Below, the table shows the volume per atom and density of 9 crystals that contain sodium, as we calculate them with HSE06 in VASP. We obtain the mean atomic mass from the formula, not from the calculations.

\begin{tabular}{lrrrr}
\hline
crystal & structure & volume per atom (Å³) & density (g/cm³) & mean atomic mass (u) \\
\hline
NaF & rock salt & 12 & 2.8 & 20.99 \\
NaH & CsCl type & 13 & 1.6 & 12.00 \\
NaH & rock salt & 14 & 1.4 & 12.00 \\
NaH & P6\_3/mmc & 16 & 1.2 & 12.00 \\
NaCl & rock salt & 23 & 2.2 & 29.22 \\
Na2S & antifluorite & 23 & 1.9 & 26.01 \\
NaScTe2 & P4/mmm & 27 & 4.9 & 80.79 \\
Na2Te & antifluorite & 32 & 3.0 & 57.86 \\
NaI & rock salt & 35 & 3.6 & 74.95 \\
\hline
\end{tabular}

NaI has the largest volume per atom in the table (35 Å³), and NaF has the smallest volume per atom (12 Å³). As a rule, the table shows a higher mean atomic mass for crystals whose volume per atom is larger. Compared with NaF, NaH (rock salt) goes against the trend. It has a larger volume per atom, 14 Å³ instead of 12 Å³, and still its mean atomic mass of 12.00 u is lower than the 20.99 u of NaF. The mean volume per atom is 14 Å³ for the 3 crystals that contain hydrogen, compared with 25 Å³ for the rest of the table.